### Minimum direct gap, electron affinity and ionisation energy of films that contain strontium

For 12 films that contain strontium, the minimum direct gap, electron affinity and ionisation energy were calculated with PBEsol in VASP 6.6.1 and are given in the table.

```
crystal            crystal structure                     film  minimum direct gap (eV)  electron affinity (eV)  ionisation energy (eV)
SrCa2F6(100)                  I4/mmm                    7.8 Å                    5.735                   1.003                   6.738
SrSb2O6(10-11)                 P-31m                    7.0 Å                    2.251                   4.434                   6.666
Sr2ZrHfO6(100)                  I4/m                   11.5 Å                    3.898                   2.135                   6.028
SrCaTi2O6(100)                 I-42m                    5.4 Å                    3.250                   2.438                   5.676
SrHfO3(001)                     Pnma                    5.7 Å                    3.253                   2.053                   5.307
SrCaS2(110)                        –   8 Å, Ca at the surface                    2.431                   2.428                   4.657
Sr2CN2Cl2(100)                  C2/m                   14.3 Å                    3.576                   1.118                   4.650
Sr2SnO4(110)                    Cmce                    5.2 Å                    2.284                   2.280                   4.508
Ba6Sr5Ca4S15(100)                  –  11 Å, Ca at the surface                    1.568                   2.748                   4.291
SrZn2P2(11-20)                 P-3m1                    4.0 Å                    1.514                   2.630                   4.143
BaSrTe2(110)                       –   9 Å, Ba at the surface                    1.604                   2.471                   3.934
Sr3As4(010)                     Fdd2                    8.9 Å                    0.732                   2.676                   3.321
```

The highest ionisation energy in the table belongs to SrCa2F6(100), at 6.738 eV, and the lowest to Sr3As4(010), at 3.321 eV. Crystals with a larger minimum direct gap tend to have a higher ionisation energy. Sr2CN2Cl2(100) and SrSb2O6(10-11) are one exception to this tendency: Sr2CN2Cl2(100) has the larger minimum direct gap (3.576 eV against 2.251 eV), yet its ionisation energy is lower (4.650 eV against 6.666 eV).